In this exercise we look at 8 crystals that contain lead. Their elastic constant C11 and minimum optical phonon frequency were calculated with MACE-MPA-0, using MACE, and are listed in the table. The mean atomic mass is not a result of the calculations. It follows directly from the formula.

```
crystal     structure  mean atomic mass (u)  C11 (GPa)  min. optical phonon at Γ (cm⁻¹)
Pb4Te2SeS        P3m1                   149         30                            13.35
BePbS2           R-3m                    70         50                          −252.14
ZnPbSeS          P3m1                    96         62                            26.36
Zn5PbTe5Se       P3m1                   104         64                            10.59
InAu2Sn2Pb        R3m                   159         75                            32.31
Si4Pb           I-4m2                    64        102                            40.48
Li4PbN2      I4_1/amd                    38        117                           −81.66
Si5PbN8          R-3m                    33        506                           134.05
```

- On the whole, the mean atomic mass is lower where the elastic constant C11 is higher.
- The tendency does not hold for InAu2Sn2Pb and BePbS2: InAu2Sn2Pb has the higher elastic constant C11, 75 GPa against 50 GPa, but a higher mean atomic mass, 159 u against 70 u.
- For the elastic constant C11, the extremes are Si5PbN8 at 506 GPa and Pb4Te2SeS at 30 GPa.

A reminder for the table of phonon frequencies: imaginary frequencies are written as negative numbers, and their presence means the structure is unstable in this form. Calculations of this kind do not show whether all of these crystals can be made, and some of them exist only on paper.